# Computed values of maximum atomic spin moment and maximum gap near the Fermi level for point defects in crystals that contain titanium

The table lists the maximum atomic spin moment and maximum gap near the Fermi level of 8 point defects in crystals that contain titanium, as calculated with RPBE in SIESTA 5.4.2. The calculations were performed on structures previously relaxed at the PBEsol level.

```
crystal    crystal structure                        defect  max. spin moment of an atom (μB)  max. gap near the Fermi level (eV)
Hf3TiO8                I-42m    La-doped, cell of 24 atoms                               0.1                                3.28
ZrTiO4                Pmc2_1    Cl-doped, cell of 24 atoms                               0.4                                2.53
La2TiBiO6                 R3    Zr-doped, cell of 40 atoms                               0.5                                1.50
MgTiO3                   R-3    Cu-doped, cell of 40 atoms                               0.6                                2.15
SrTiGeO5              P2_1/c  Sr vacancy, cell of 31 atoms                               0.6                                2.36
Li5TiP3                 C2/c     V-doped, cell of 36 atoms                               0.6                                0.36
HfTi3O8                P-4m2  Hf vacancy, cell of 47 atoms                               0.7                                1.71
TiSi2O6                 C222    Ta-doped, cell of 36 atoms                               0.8                                3.32
```

For these crystals, the maximum atomic spin moment cannot be judged from the maximum gap near the Fermi level, as no clear trend is seen. Although La-doped Hf3TiO8 and Ta-doped TiSi2O6 have almost equal maximum gaps near the Fermi level, 3.28 eV and 3.32 eV, their maximum atomic spin moments are clearly different, at 0.1 μB and 0.8 μB. Among the crystals listed, Ta-doped TiSi2O6 has the largest maximum gap near the Fermi level, at 3.32 eV, and V-doped Li5TiP3 the smallest, at 0.36 eV.